Crystals that contain hafnium: mean nearest-neighbour distance, formation energy, minimum optical phonon frequency and maximum zone-centre phonon frequency without LO shift

The table lists the mean nearest-neighbour distance, formation energy, minimum optical phonon frequency and maximum zone-centre phonon frequency without LO shift of 11 crystals that contain hafnium, calculated with SevenNet-l3i5 in SevenNet.

| crystal | mean nearest-neighbour distance (Å) | formation energy (eV/atom) | min. optical phonon at Γ (cm⁻¹) | max. phonon at Γ, no LO shift (cm⁻¹) |
|---|---|---|---|---|
| HfTaW4 (F-43m) | 2.82 | -0.095 | 81 | 249.04 |
| HfTa2Ge6 (C222) | 2.68 | -0.314 | 96 | 252.59 |
| Hf2CoNi3Si4 (C222) | 2.38 | -0.771 | 49 | 495.85 |
| Hf4Cr3N7 (C2/m) | 2.12 | -1.159 | -83 | 536.48 |
| ZrHfTaN3 (P3m1) | 2.22 | -1.479 | 79 | 501.47 |
| Zr3Hf2CN4 (R-3m) | 2.29 | -1.616 | 80 | 580.61 |
| Hf7NbN8 (C2/m) | 2.23 | -1.699 | 85 | 517.41 |
| ZrHfSn2O8 (Pm) | 2.06 | -2.445 | 67 | 656.90 |
| HfZnO3 (R-3) | 2.05 | -2.602 | 90 | 633.71 |
| BaHfAl2O6 (P4/mmm) | 2.01 | -2.848 | -203 | 954.03 |
| KLaHf2O6 (Amm2) | 2.19 | -3.300 | -27 | 741.38 |

Among the listed crystals, mean nearest-neighbour distance is largest for HfTaW4 (2.82 Å) and smallest for BaHfAl2O6 (2.01 Å). A higher maximum zone-centre phonon frequency without LO shift is mostly accompanied by a smaller mean nearest-neighbour distance. Compared with ZrHfTaN3, Zr3Hf2CN4 has a higher maximum zone-centre phonon frequency without LO shift (580.61 cm⁻¹ against 501.47 cm⁻¹), while its mean nearest-neighbour distance is larger (2.29 Å against 2.22 Å). KLaHf2O6 and HfZnO3 also depart from the trend. KLaHf2O6 has the higher maximum zone-centre phonon frequency without LO shift (741.38 cm⁻¹ against 633.71 cm⁻¹), but its mean nearest-neighbour distance is larger than that of HfZnO3 (2.19 Å against 2.05 Å). Phonon frequencies with a negative sign correspond to imaginary modes and mark the structure as unstable in its present form. Such calculations give no indication of whether every crystal here can be made. Some are hypothetical.